The table below lists the effective hole mass and effective electron mass of 6 crystals of space group P3m1, as calculated with GLLB-SC in GPAW. The crystal structures had been relaxed with PBEsol before these calculations. The mean atomic mass is included for reference. It is derived from the formula, not from the calculations. These calculations do not determine whether every crystal listed can be made. Several exist only on paper.

```
crystal    hole mass (mₑ)  mean atomic mass (u)  electron mass (mₑ)
Al5GaSb6            0.203                  77.9               0.102
AlGa3P4             0.348                  45.0               0.366
ZnCdSeS             0.355                  72.2               0.144
MgZn2CdS4           0.621                  49.5               0.221
Si3GeC4             0.667                  25.6               0.366
YScGaN3             0.710                  40.9               0.421
```

The largest effective hole mass is found for YScGaN3 and the smallest for Al5GaSb6. As the effective hole mass increases, the mean atomic mass mostly decreases. Compare ZnCdSeS with AlGa3P4. The effective hole mass is larger for ZnCdSeS (0.355 mₑ, against 0.348 mₑ), while the mean atomic mass of ZnCdSeS is higher (72.2 u, against 45.0 u).